## The maximum gap near the Fermi level and change in volume per atom of point defects in crystals that contain oxygen

We collect here the maximum gap near the Fermi level and change in volume per atom of 10 point defects in crystals that contain oxygen. PBEsol calculations in VASP provide every value.

```
crystal,crystal structure,defect,max. gap near the Fermi level (eV),change in volume (%)
ZrO2,I4_1/amd,"Nb-doped, cell of 30 atoms",3.50,-0.83
CsReO4,I4_1/amd,"W-doped, cell of 24 atoms",3.96,0.48
YNbO4,P2/c,"Lu-doped, cell of 24 atoms",3.38,-1.25
Al3GaO6,R3,16.7% Sn,2.38,6.28
Si2N2O,Cmc2_1,8.33% Ga,4.70,2.47
LiAsO3,R-3,"F-doped, cell of 40 atoms",2.31,1.98
MgZn2O3,P3m1,"Cu-doped, cell of 24 atoms",0.47,-0.25
Ta3SbO10,Pm,"Ti-doped, cell of 28 atoms",1.58,2.46
Hf2SiSnO8,I-4m2,"Ge-doped, cell of 48 atoms",3.53,-1.62
ZrHfO4,P2_1/m,6.25% N,2.94,0.69
```

In this set, the change in volume per atom does not follow the maximum gap near the Fermi level in any recognizable way. Cu-doped MgZn2O3 has the smallest maximum gap near the Fermi level of the set and Si2N2O with 8.33% Ga the largest, with 0.47 eV and 4.70 eV.